# Poisson's ratio and maximum zone-centre phonon frequency without LO shift in a set of crystals that contain copper

This section reports calculated Poisson's ratio and maximum zone-centre phonon frequency without LO shift for 10 crystals that contain copper. All values come from HSE06 calculations carried out in the unnamed code.

```
crystal         structure  Poisson's ratio  max. phonon at Γ, no LO shift (cm⁻¹)
Zr3Al3NiCu2         P-62m           0.2581                                350.10
Sr2NiCuAs2          P-6m2           0.2644                                223.37
Cu2Ir           CdI2 type           0.3090                                237.33
InCuSn       half-Heusler           0.3286                                142.10
TiAl5Cu            P4/mmm           0.3009                                344.20
NiCuPd4Sn2           Pmmm           0.3460                                215.00
MgScCu2           Heusler           0.3014                                267.49
CuPd            CsCl type           0.3527                                207.95
Cu7Ge               Fm-3m           0.3152                                231.14
TaCu2              P6/mmm           0.2906                                242.36
```

The highest Poisson's ratio in the table belongs to CuPd (0.3527). The lowest Poisson's ratio belongs to Zr3Al3NiCu2 (0.2581). Taken as a whole, the table suggests that a lower Poisson's ratio usually accompanies a higher maximum zone-centre phonon frequency without LO shift. An exception is MgScCu2 compared with Sr2NiCuAs2: although the maximum zone-centre phonon frequency without LO shift of MgScCu2 is higher (267.49 cm⁻¹ against 223.37 cm⁻¹), its Poisson's ratio is higher (0.3014 against 0.2644).